Listed below are 13 crystals that contain oxygen with their band gap, density of states near the Fermi level and mean nearest-neighbour distance. All values were calculated with PBEsol in VASP. It should be kept in mind that these calculations do not establish whether every crystal listed can be made. Some are known only on paper.

\begin{tabular}{lrrrr}
\hline
crystal & structure & band gap (eV) & DOS within 0.2 eV of the Fermi level (states/eV per atom) & mean nearest-neighbour distance (Å) \\
\hline
Sc2ZnGeO6 & P4/mmm & 0.00 & 0.14 & 1.969 \\
NbVO4 & Cmmm & 0.00 & 0.57 & 1.972 \\
MgOsO3 & R-3 & 0.00 & 0.66 & 1.981 \\
CrCdO2 & P2\_1/m & 0.00 & 0.36 & 1.986 \\
Mg3CuO4 & C2/m & 0.00 & 0.40 & 2.052 \\
BaCuO2 & Cmcm & 0.00 & 0.17 & 2.061 \\
Ba2CoMoO6 & P4/mmm & 0.00 & 0.38 & 2.097 \\
RhMoS2O2 & Cmmm & 0.00 & 0.53 & 2.119 \\
KVSO & Pmm2 & 0.00 & 0.40 & 2.159 \\
Ce2CuO4 & I4/mmm & 0.00 & 1.33 & 2.170 \\
KLaZrNbO6 & F-43m & 0.00 & 0.25 & 2.176 \\
Sr2PbO3 & Immm & 0.00 & 0.14 & 2.306 \\
IrTeO & P3m1 & 0.00 & 1.02 & 2.340 \\
\hline
\end{tabular}

In this table, the mean nearest-neighbour distance does not follow the density of states near the Fermi level in any clear way. The largest mean nearest-neighbour distance in the table is found for IrTeO (2.340 Å), and the smallest for Sc2ZnGeO6 (1.969 Å).